### Crystals of space group Cmmm that contain boron: formation energy and mean nearest-neighbour distance

The table below lists formation energy and mean nearest-neighbour distance for 11 crystals of space group Cmmm that contain boron. These are calculated values, obtained with PET-OMat-S using UPET.

```
crystal    formation energy (eV/atom)  mean nearest-neighbour distance (Å)
CdOs4PbB4                        0.29                               2.2142
AlRe2B2                         -0.21                               2.1291
CdFe4PbB4                        0.01                               2.1250
CdCo4PbB4                        0.02                               2.0967
Mn2InB2                         -0.19                               2.0901
YMg2B6                          -0.26                               2.0451
Sc2InBN4                        -0.49                               2.0423
LuMg2B6                         -0.31                               2.0360
ThReB4                          -0.54                               2.0334
Mn2AlB2                         -0.50                               2.0029
Mg2TiB6                         -0.40                               1.9828
```

CdOs4PbB4 has the highest formation energy, at 0.29 eV/atom, while ThReB4 has the lowest, at -0.54 eV/atom. In most cases, a crystal whose mean nearest-neighbour distance is larger also has a formation energy that is higher. The trend does not hold everywhere. AlRe2B2 has a larger mean nearest-neighbour distance than CdCo4PbB4 (2.1291 Å vs. 2.0967 Å), and still its formation energy (-0.21 eV/atom) is lower than that of CdCo4PbB4 (0.02 eV/atom). The 3 crystals that contain lead have a mean formation energy of 0.11 eV/atom, while the rest average -0.36 eV/atom.